The table gives maximum atomic spin moment and work function for 6 films with (010) faces, calculated with LDA in the unnamed code.

```json
[
  {"crystal": "FeCo2Pt(010)", "crystal structure": "C2/m", "film": "6.4 Å", "max. spin moment of an atom (μB)": 2.83, "work function (eV)": 4.9},
  {"crystal": "FeCoNi(010)", "crystal structure": "Imm2", "film": "8.7 Å", "max. spin moment of an atom (μB)": 2.67, "work function (eV)": 5.1},
  {"crystal": "Hf2V2SeO7(010)", "crystal structure": "–", "film": "13 Å, Se at the surface", "max. spin moment of an atom (μB)": 1.06, "work function (eV)": 5.3},
  {"crystal": "Hf2V2SO7(010)", "crystal structure": "–", "film": "13 Å, S at the surface", "max. spin moment of an atom (μB)": 0.97, "work function (eV)": 5.5},
  {"crystal": "HfVO4(010)", "crystal structure": "–", "film": "13 Å, O at the surface", "max. spin moment of an atom (μB)": 0.87, "work function (eV)": 5.2},
  {"crystal": "TiVO4(010)", "crystal structure": "Cmmm", "film": "12.9 Å", "max. spin moment of an atom (μB)": 0.80, "work function (eV)": 5.4}
]
```

Of all entries, Hf2V2SO7(010) has the largest work function (5.5 eV) and FeCo2Pt(010) the smallest (4.9 eV). A larger maximum atomic spin moment tends to go with a smaller work function, with some exceptions. An exception is Hf2V2SeO7(010). Its maximum atomic spin moment, 1.06 μB, is larger than that of HfVO4(010), 0.87 μB, but its work function, 5.3 eV, is larger than the 5.2 eV of HfVO4(010). Mean work function: 5.3 eV for the 3 crystals that contain hafnium, 5.1 eV for the others.